### Crystals of space group P-43m: band gap, formation energy and Young's modulus

Calculations with PBEsol in VASP 6.6.1 gave band gap, formation energy and Young's modulus for 18 crystals of space group P-43m, as tabulated below.

```
crystal      band gap (eV)  formation energy (eV/atom)  Young's modulus (GPa)
Ge3C5                 1.22                        0.66                  430.7
Si3Sb4                0.00                        0.21                   61.3
Hg4Te3S               0.00                       -0.13                   31.6
HfTa3C4               0.00                       -0.14                  216.4
In4SbAs3              0.00                       -0.15                   62.6
Tl4SnS4               0.97                       -0.29                   11.4
Nb4Co4Sn3Pb           0.99                       -0.29                  206.8
CuAg3Br4              0.48                       -0.36                   15.5
V4Co4Si3Ge            0.54                       -0.57                  276.1
HfTi3Ni4Sn4           0.43                       -0.61                  192.2
Zn3CuS4               0.00                       -0.62                   67.8
ZrTi3Pd4Sn4           0.49                       -0.67                  144.6
Na3AsS4               2.72                       -0.72                    8.2
Li4Mg4AsP3            1.22                       -0.76                   99.8
HfTi3Ni4Si4           0.74                       -0.82                  247.2
Li3NbS4               2.79                       -1.13                   16.3
ScAl3N4               3.16                       -1.47                  209.4
Mg3CdO4               2.02                       -2.25                  100.7
```

The highest Young's modulus in the table belongs to Ge3C5 at 430.7 GPa, the lowest to Na3AsS4 at 8.2 GPa. Across these crystals, band gap and Young's modulus vary without a clear connection. Of the crystals, 5 contain sulfur. Their Young's modulus averages 27.1 GPa, against 174.1 GPa for the remainder.